# Computed minimum direct gaps of crystals of four elements

This log entry collects the minimum direct gaps of 18 crystals of four elements, calculated at the rev-vdW-DF2 level in VASP 6.6.1. No relaxation was part of these runs. The structures had already been relaxed with r2SCAN. The mean atomic mass is not a calculated result but follows directly from the formula.

| crystal | structure | minimum direct gap (eV) | mean atomic mass (u) |
|---|---|---|---|
| GaInCu2Te4 | I-4 | 0.16 | 102.8 |
| Lu3YNi4Sb4 | P-43m | 0.20 | 111.3 |
| GaInCu2S4 | I-4 | 0.42 | 55.0 |
| TiCu2HgS4 | I-42m | 0.43 | 63.0 |
| Zn2CdHgS4 | R3m | 0.54 | 71.5 |
| AlGa3InN5 | R3m | 0.80 | 42.1 |
| YSc4InN6 | Amm2 | 1.04 | 39.0 |
| Sr2NbAlO6 | P4/mmm | 1.11 | 39.1 |
| Sc2TaBiO8 | I-4 | 1.72 | 50.7 |
| Sc2TaVO8 | I-4 | 2.49 | 37.5 |
| SrMgTi2O6 | I4mm | 2.51 | 30.4 |
| Ba2ScTaO6 | Fm-3m | 3.13 | 59.7 |
| CsKGe2Br6 | Pm | 3.15 | 79.7 |
| ScAlSb2O6 | R3m | 3.35 | 41.1 |
| Ba2LaTaO6 | Fm-3m | 3.57 | 69.1 |
| BaHf2PbO6 | P4/mmm | 3.70 | 79.8 |
| BaCaHf2O6 | P4/mmm | 3.71 | 63.0 |
| SrCaHf2O6 | P4/mmm | 4.04 | 58.1 |

Plotted against each other, minimum direct gap and mean atomic mass scatter without a clear trend in this set. The 3 crystals that contain hafnium have a mean minimum direct gap of 3.82 eV, against 1.64 eV for the rest.